## Crystals of space group P2/m: band gaps

For 10 crystals of space group P2/m, the band gaps were calculated with rSCAN, using GPAW. The values are given in the table below. The structures used here were obtained beforehand by relaxation with r2SCAN. The mean atomic mass is determined by the formula alone and does not come from the calculations.

```
crystal,band gap (eV),mean atomic mass (u)
Pb6Te5Se,0.81,163
Pb6SeS5,0.58,124
VCuBr2F,0.66,59
Ti3Nb2Ru5,0.00,83
Ge6SeS5,0.00,56
Ti4Si3Ge,0.00,44
ZrTa7C8,0.00,91
Sc2AlGa3N6,1.01,34
Sc2AlIn3N6,1.41,45
ZrHf3Sn4S16,0.71,67
```

Within this table, the band gap gives no clear indication of the mean atomic mass.